In what follows, 6 crystals that contain bismuth are compared by their density and volume per atom, all calculated with PBEsol in VASP 6.6.1.

| crystal | structure | density (g/cm³) | volume per atom (Å³) |
|---|---|---|---|
| RuPb2BiO6 | Fm-3m | 9.3 | 14.59 |
| ScGaBi2O6 | R3 | 8.2 | 12.76 |
| LaSc2Al2Bi3O12 | P-4 | 7.8 | 11.76 |
| InAg7AuBi | Pm | 11.0 | 19.26 |
| Bi2O3 | P-42_1c | 9.2 | 16.75 |
| Bi2P2Te2S | P2/m | 7.2 | 25.13 |

No clear connection between the volume per atom and the density appears in these data. The relation used here is simple: density is the mean atomic mass divided by the volume per atom, converted from u per Å³ to g/cm³ by a factor of 1.6605. Between LaSc2Al2Bi3O12 and Bi2P2Te2S lies the full spread in volume per atom, from 11.76 Å³ to 25.13 Å³.